This table summarises the mean nearest-neighbour distance and surface energy of 12 films with (110) faces. Each value comes from a PET-MAD-S 1.6 calculation run in UPET 0.3.1.

| crystal | crystal structure | film | mean nearest-neighbour distance (Å) | surface energy (J/m²) |
|---|---|---|---|---|
| Li(110) | bcc | 12.1 Å | 2.97 | 0.5 |
| GaSnTe2(110) | P4/mmm | 6.1 Å | 2.84 | 0.2 |
| InSb(110) | zinc blende | 7.0 Å | 2.82 | 0.5 |
| AuPd(110) | P4/mmm | 12.0 Å | 2.80 | 1.4 |
| Al(110) | fcc | 5.6 Å | 2.76 | 1.0 |
| AlGaAu(110) | half-Heusler | 8.5 Å | 2.60 | 1.1 |
| Ru(110) | fcc | 6.7 Å | 2.56 | 3.0 |
| GaAlAs2(110) | Pmn2_1 | 10.8 Å | 2.47 | 1.2 |
| WMoSi4(110) | Cmme | 5.9 Å | 2.43 | 2.5 |
| Ga2InP3(110) | Cmc2_1 | 7.7 Å | 2.36 | 0.7 |
| V2N(110) | I4_1/amd | 5.6 Å | 1.89 | 3.1 |
| BN(110) | zinc blende | 9.0 Å | 1.52 | 2.9 |

At 2.97 Å, the mean nearest-neighbour distance of Li(110) is the largest in the set. At the other end, BN(110) has a mean nearest-neighbour distance of 1.52 Å. The mean nearest-neighbour distance and the surface energy broadly move in opposite directions: crystals with a larger mean nearest-neighbour distance mostly show a lower surface energy. For AuPd(110) and Ga2InP3(110) the pattern is reversed: AuPd(110) has the larger mean nearest-neighbour distance (2.80 Å vs 2.36 Å) but the higher surface energy (1.4 J/m² vs 0.7 J/m²). Ru(110) and WMoSi4(110) provide a further counter-example. The mean nearest-neighbour distance is larger for Ru(110) than for WMoSi4(110), at 2.56 Å and 2.43 Å respectively, whereas the surface energy of Ru(110) (3.0 J/m²) is higher than that of WMoSi4(110) (2.5 J/m²). A near-identical mean nearest-neighbour distance, 2.47 Å for GaAlAs2(110) and 2.43 Å for WMoSi4(110), does not bring a similar surface energy. The values are 1.2 J/m² and 2.5 J/m².